In this table you will find 11 crystals of space group Cmmm. I computed their minimum direct gap, density and volume per atom with r2SCAN, running the unnamed code. I have included the mean atomic mass, but it was not calculated in the same sense as the other columns. It comes from the formula alone.

| crystal | minimum direct gap (eV) | mean atomic mass (u) | density (g/cm³) | volume per atom (Å³) |
|---|---|---|---|---|
| TaNbO5 | 1.75 | 50.6 | 4.46 | 18.8 |
| BaSrPb2O6 | 0.41 | 73.5 | 7.96 | 15.3 |
| W2TeO9 | 1.79 | 53.3 | 6.02 | 14.7 |
| Ti2SnPb3O9 | 2.73 | 65.3 | 8.56 | 12.7 |
| HfSnO4 | 3.05 | 60.2 | 8.09 | 12.4 |
| HfSn3O8 | 2.66 | 55.2 | 7.50 | 12.2 |
| NbGaO4 | 2.04 | 37.8 | 5.76 | 10.9 |
| Sc3AlN4 | 0.67 | 27.2 | 4.25 | 10.7 |
| TiSi2SnO8 | 2.31 | 29.2 | 5.13 | 9.5 |
| Mg3ZnO4 | 4.24 | 25.3 | 4.47 | 9.4 |
| Si3SnO8 | 4.35 | 27.6 | 5.21 | 8.8 |

As a rough rule, the higher the density, the higher the mean atomic mass, with some exceptions. I would point to Si3SnO8 and TaNbO5 as a case that goes against this. Although Si3SnO8 has the higher density (5.21 g/cm³, compared with 4.46 g/cm³), its mean atomic mass (27.6 u) is lower than that of TaNbO5 (50.6 u).

Density is mass over volume per atom, so TaNbO5 can be less dense than Si3SnO8 with heavier atoms only because each atom takes more room, at 18.8 Å³ against 8.8 Å³. Of the crystals in the table, Ti2SnPb3O9 has the highest density (8.56 g/cm³) and Sc3AlN4 the lowest (4.25 g/cm³).

Calculations of this kind leave open whether each of these crystals can be made. A few exist only on paper.